The table lists the elastic constant C13, elastic constant C12 and isotopically pure lattice thermal conductivity at 300 K of 11 crystals that contain germanium. All values were calculated with PBEsol in GPAW.

```
crystal	structure	C13 (GPa)	C12 (GPa)	lattice thermal conductivity at 300 K, single isotopes (W/(m K))
GeO2	rutile	174.7	189.88	47
ZrGeC2	P3m1	113.2	93.25	52
GePbC2	P-4m2	95.1	34.17	118
MgGeN2	P3m1	69.9	99.97	65
Si7Ge	I-42m	62.0	61.98	52
Si7Ge	P-4m2	60.3	33.95	57
Si2Ge	I4_1/amd	59.7	32.30	61
Si3Ge	P-4m2	58.2	31.93	74
Si2Ge	I-4m2	56.6	30.29	68
GeC	wurtzite	54.8	99.07	844
Si4GeSn	I-4m2	52.8	28.35	36
```

Sorting these crystals by isotopically pure lattice thermal conductivity at 300 K gives no clear pattern in the elastic constant C13.